We calculated the elastic constant C12 and Debye temperature of 9 crystals that contain sodium with PBEsol, running the unnamed code, and the values are set out in the table below.

```
crystal             C12 (GPa)  elastic Debye temperature (K)
NaIn (Fd-3m)               22                            192
NaCdAgSiS4 (I-4)           47                            240
NaGaSnS4 (I-4)             12                            200
KNa2AsO4 (I-42m)           22                            346
BaNa2SiS4 (I-42m)          19                            215
NaMg2AlTe4 (I-42m)         27                            159
Na3CrBr6 (P-31c)           16                            148
Na3P (ReO3 type)            1                            246
Na4HgAs2 (R-3m)            10                            185
```

No clear relation between the Debye temperature and the elastic constant C12 appeared in this table. The elastic constant C12 ranged from 1 GPa for Na3P to 47 GPa for NaCdAgSiS4.